### Table of density, mean nearest-neighbour distance and formation energy, crystals that contain sodium

Calculation setup: PET-OMat-S, code UPET. The table gives density, mean nearest-neighbour distance and formation energy for 15 crystals that contain sodium.

\begin{tabular}{lrrrr}
\hline
crystal & structure & density (g/cm³) & mean nearest-neighbour distance (Å) & formation energy (eV/atom) \\
\hline
Na2PH2Cl & Pm & 1.69 & 2.1041 & -0.6650 \\
Na7Ag2P3 & C2/m & 1.74 & 2.5964 & -0.2285 \\
Na3LiBr4 & P-43m & 2.46 & 2.6909 & -1.6369 \\
Na2Al2SiSb & P4mm & 2.87 & 2.8247 & -0.1373 \\
Na2MoBr3Cl3 & R3m & 2.90 & 2.5637 & -1.2346 \\
Na5InSe2S2 & P2\_1 & 2.92 & 2.6908 & -1.0160 \\
NaAgB2S4 & I422 & 3.53 & 2.1303 & -0.4137 \\
Na2CuBr2Cl & P3m1 & 3.63 & 2.7768 & -1.2292 \\
NaGeI3 & cubic perovskite & 3.80 & 3.2087 & -0.6564 \\
NaSb & Fd-3m & 4.26 & 3.3225 & -0.1221 \\
Na2TaNbP4 & C2/m & 4.73 & 2.6342 & -0.5023 \\
NaBiTe2 & P3m1 & 4.81 & 2.9750 & -0.4015 \\
Na4Au2SbAs & Amm2 & 5.67 & 2.8358 & -0.4778 \\
NaLiBi2Te4 & I-4m2 & 6.25 & 3.1368 & -0.4781 \\
Na2In3Pb3 & Pmmm & 7.42 & 3.3924 & -0.1126 \\
\hline
\end{tabular}

As a rule, density and mean nearest-neighbour distance go up together here: a higher density mostly comes with a larger mean nearest-neighbour distance. NaAgB2S4 goes against this: its density is higher than that of Na3LiBr4 (3.53 g/cm³ against 2.46 g/cm³), yet its mean nearest-neighbour distance is smaller (2.1303 Å against 2.6909 Å). The 3 crystals that contain phosphorus have a mean density of 2.72 g/cm³, the rest a mean of 4.21 g/cm³. The highest density in the table belongs to Na2In3Pb3 (7.42 g/cm³), the lowest to Na2PH2Cl (1.69 g/cm³).